The outward shift of the neighbours and maximum shift of a host atom of 7 point defects in crystals that contain platinum are listed below. They were computed with VASP, using PBE.

| crystal | crystal structure | defect | mean outward shift of neighbours (Å) | max. shift of a host atom (Å) |
|---|---|---|---|---|
| InPt5P | P4/mmm | P vacancy, cell of 27 atoms | -0.036 | 0.058 |
| Ni2Pt | CdI2 type | Ni-on-Pt antisite, cell of 27 atoms | -0.030 | 0.034 |
| Pd2Pt | P-3m1 | Pd vacancy (next to 9 Pd and 3 Pt), cell of 23 atoms | -0.028 | 0.060 |
| PdPt2 | CdI2 type | Pt-on-Pd antisite, cell of 27 atoms | 0.001 | 0.007 |
| YPtBi | half-Heusler | Bi vacancy, cell of 23 atoms | 0.092 | 0.092 |
| Rb2PtS2 | Immm | S-on-Pt antisite, cell of 35 atoms | 0.115 | 0.118 |
| PtSn2 | fluorite | Sn-on-Pt antisite, cell of 24 atoms | 0.154 | 0.154 |

The table shows a link between the two properties. A larger maximum shift of a host atom mostly comes with a larger outward shift of the neighbours. The P vacancy in InPt5P and the Pt-on-Pd antisite in PdPt2 go against this tendency. The maximum shift of a host atom of the P vacancy in InPt5P is larger, 0.058 Å against 0.007 Å. Yet its outward shift of the neighbours is smaller, -0.036 Å against 0.001 Å. The outward shift of the neighbours is largest for the Sn-on-Pt antisite in PtSn2, with 0.154 Å. It is smallest for the P vacancy in InPt5P, with -0.036 Å.